Comparing band gaps across crystals that contain magnesium

To get a feel for how such data can be read, we start from a table of 13 crystals that contain magnesium. Their band gaps were calculated with PBEsol in Quantum ESPRESSO. The geometry of each crystal was taken from a previous relaxation, which used PBE as its method. We should keep in mind that the mean atomic mass is fixed by the formula and is therefore not a calculated result.

```
crystal,band gap (eV),mean atomic mass (u)
CaMgCuS3 (P-6),0.000,37.4
MgZn (R-3m),0.000,44.8
MgAlGaSe4 (R3m),0.000,62.4
MgTl2N2 (R-3m),0.000,92.2
MgOsO3 (R-3),0.000,52.5
MgZnPbN2 (P2/c),0.000,65.0
MgZn2HgS4 (P3m1),0.828,60.5
MgZnSn2O6 (R3),1.832,42.3
Mg4Se3S (Pm-3m),1.842,45.8
MgGeSn2O6 (R3),1.897,43.0
Mg2ScGa3O8 (Cm),2.454,30.8
Mg3ZnO4 (P2_1/m),3.109,25.3
CaMgF4 (Cmcm),5.704,23.4
```

There is a clear inverse trend between the band gap and the mean atomic mass. On the whole, the crystals with a larger band gap show a lower mean atomic mass. Not every pair follows the trend, however. Mg4Se3S has a larger band gap than CaMgCuS3, with 1.842 eV compared with 0.000 eV, but its mean atomic mass of 45.8 u is higher than the 37.4 u of CaMgCuS3.